For 17 crystals of space group P2/m that contain sulfur, the table gives the lattice parameter b and lattice parameter a as calculated with optB88-vdW in CP2K.

| crystal | b (Å) | a (Å) |
|---|---|---|
| ZrHfS4 | 3.6550 | 5.83 |
| Ge4Te2SeS | 4.1437 | 7.16 |
| ZrHfTi2S8 | 3.5476 | 6.14 |
| TaNb2ReS8 | 3.3342 | 5.77 |
| HfPtS4 | 3.6225 | 5.78 |
| ZrWS4 | 3.4372 | 5.88 |
| ZrMoS4 | 3.4318 | 5.82 |
| TaSnS4 | 3.5889 | 5.70 |
| Sn4Te2SeS | 4.4270 | 7.67 |
| GeSeS | 3.5721 | 6.01 |
| SnSeS | 3.8405 | 6.00 |
| HfSnS4 | 3.6755 | 5.83 |
| TaPtS4 | 3.5378 | 5.69 |
| HfSeS | 3.6983 | 6.10 |
| Pb4Te2SeS | 4.5246 | 7.84 |
| TaReW2S8 | 3.2604 | 5.64 |
| ZrNbTe2S2 | 3.6397 | 6.35 |

With 7.84 Å, Pb4Te2SeS has the largest lattice parameter a of all, while the lattice parameter a of TaReW2S8, 5.64 Å, is the smallest in the table. Crystals with a larger lattice parameter b tend to have a larger lattice parameter a as well, though not without exception. HfSnS4 and ZrHfTi2S8 depart from this pattern. The lattice parameter b is larger for HfSnS4 (3.6755 Å) than for ZrHfTi2S8 (3.5476 Å), yet the lattice parameter a of HfSnS4, at 5.83 Å, is smaller than the 6.14 Å found for ZrHfTi2S8. Among the crystals, 4 contain tellurium. Their lattice parameters a average 7.25 Å, those of the others 5.86 Å.